Using r2SCAN in VASP 6.6.1, I worked out the band gap on the k-point mesh and net spin moment per atom for 6 crystals of four elements, and these calculated values make up the table below. Before these calculations, the structures were relaxed using a different method, PBE+U. Zero stands for any gap under 0.1 eV. Unlike the other columns, the mean atomic mass comes straight from the formula rather than from the calculations.

| crystal | structure | mean atomic mass (u) | gap on the k-point mesh (eV) | net moment per atom (μB) |
|---|---|---|---|---|
| Rb3Co2NiF9 | R-3m | 40.3 | 0.0 | 0.534 |
| RbLaVO4 | P4/nmm | 48.5 | 0.9 | 0.000 |
| Na2CrCuF7 | Imma | 26.8 | 0.5 | 0.182 |
| Sc3VSiO9 | P6_3 | 25.6 | 2.3 | 0.000 |
| CsFeCoF6 | C2/c | 40.2 | 0.4 | 0.000 |
| RbVCuF5 | Imma | 36.9 | 0.1 | 0.250 |

Of the crystals in the table, Sc3VSiO9 has the largest band gap on the k-point mesh (2.3 eV) and Rb3Co2NiF9 has the smallest band gap on the k-point mesh (0.0 eV). On the whole, crystals with a larger band gap on the k-point mesh have a smaller net spin moment per atom, although the pattern is not perfect. Na2CrCuF7 goes against this. Its band gap on the k-point mesh is larger than that of CsFeCoF6 (0.5 eV against 0.4 eV), yet its net spin moment per atom is larger (0.182 μB against 0.000 μB). Averaged over the 3 crystals that contain vanadium, the band gap on the k-point mesh is 1.1 eV, compared with 0.3 eV for the rest.

Calculations of this kind do not show whether all of these crystals can actually be made, and some of them exist only on paper.